# Computed density, bulk modulus and shear modulus for a set of crystals that contain silicon

This table contains calculated density, bulk modulus and shear modulus for 11 crystals that contain silicon. Method: PET-OMAD-S. Code: UPET 0.3.1.

| crystal | density (g/cm³) | bulk modulus (GPa) | shear modulus (GPa) |
|---|---|---|---|
| ZnCuAgSiS4 (I-4) | 4.33 | 80 | 28.02 |
| HfNbSi2 (Pmc2_1) | 8.56 | 157 | 95.63 |
| Zn4Si2GeSnN8 (P1) | 5.72 | 177 | 91.35 |
| Si5Sn (I-4m2) | 3.24 | 76 | 37.82 |
| Sc2NbVSi4 (Pm) | 4.60 | 134 | 83.45 |
| TaW3Si8 (C2/m) | 9.73 | 205 | 157.09 |
| TaVSi2Ge2 (Cm) | 8.38 | 159 | 107.48 |
| TaNbSi2 (Amm2) | 8.74 | 173 | 55.74 |
| VW2MoSi8 (P-1) | 7.78 | 202 | 159.32 |
| Ti5Pt3Si8 (Pm) | 7.59 | 142 | 46.32 |
| SiSn (P-6m2) | 4.53 | 57 | 29.65 |

Extremes of density: maximum 9.73 g/cm³ (TaW3Si8), minimum 3.24 g/cm³ (Si5Sn). A higher density mostly goes with a higher bulk modulus in these crystals.

The trend does not hold for HfNbSi2 relative to Zn4Si2GeSnN8: density 8.56 g/cm³ against 5.72 g/cm³, bulk modulus 157 GPa against 177 GPa. The crystal with the higher density thus has the lower bulk modulus. Mean density: 8.95 g/cm³ for the 3 crystals that contain tantalum, 5.79 g/cm³ for the rest. The density of Sc2NbVSi4, 4.60 g/cm³, is close to that of SiSn, 4.53 g/cm³. Their bulk modulus differs markedly, 134 GPa against 57 GPa.